# Computed volume per atom and density of states near the Fermi level of crystals of space group Imm2

For 14 crystals of space group Imm2, I calculated the volume per atom and density of states near the Fermi level with r2SCAN in GPAW 26.7.0, and the results are in the table below. Keep in mind that the mean atomic mass comes from the formula, not from the calculations.

| crystal | mean atomic mass (u) | volume per atom (Å³) | DOS within 0.2 eV of the Fermi level (states/eV per atom) |
|---|---|---|---|
| SiPb2 | 147.5 | 33.35 | 0.164 |
| Au2GeSe3 | 117.2 | 25.45 | 0.265 |
| Cu2GeSe3 | 72.8 | 21.67 | 0.131 |
| ZrHfW2Mo2 | 138.2 | 18.24 | 0.450 |
| Ta2AsP | 116.9 | 16.59 | 0.123 |
| Hf2AlC | 99.0 | 15.60 | 0.567 |
| Pd3Rh5Mo | 103.3 | 14.37 | 0.980 |
| CoNiPtSi6 | 53.5 | 13.81 | 0.136 |
| Ge3C2 | 48.4 | 13.71 | 0.050 |
| KLaRu2O6 | 47.6 | 12.09 | 0.249 |
| ZrHf3N4 | 85.3 | 11.74 | 0.236 |
| Hf2Nb3C2N3 | 70.2 | 11.35 | 0.399 |
| ZrTiNbN3 | 45.7 | 10.79 | 0.377 |
| TiTaN2 | 64.2 | 10.27 | 0.664 |

Broadly speaking, a crystal with a higher mean atomic mass also has a larger volume per atom, but the pattern is not strict. Against this, Pd3Rh5Mo has a higher mean atomic mass than Cu2GeSe3 (103.3 u against 72.8 u), while its volume per atom is smaller: 14.37 Å³ against 21.67 Å³.

Comparing ZrHf3N4 with CoNiPtSi6 also breaks the pattern. With 85.3 u, ZrHf3N4 has the higher mean atomic mass of the two (against 53.5 u for CoNiPtSi6), while its volume per atom of 11.74 Å³ is smaller than the 13.81 Å³ of CoNiPtSi6. Looking at volume per atom, SiPb2 comes out highest at 33.35 Å³ and TiTaN2 lowest at 10.27 Å³.

Whether all of these crystals can be made is not something these calculations tell us. Some are known only on paper.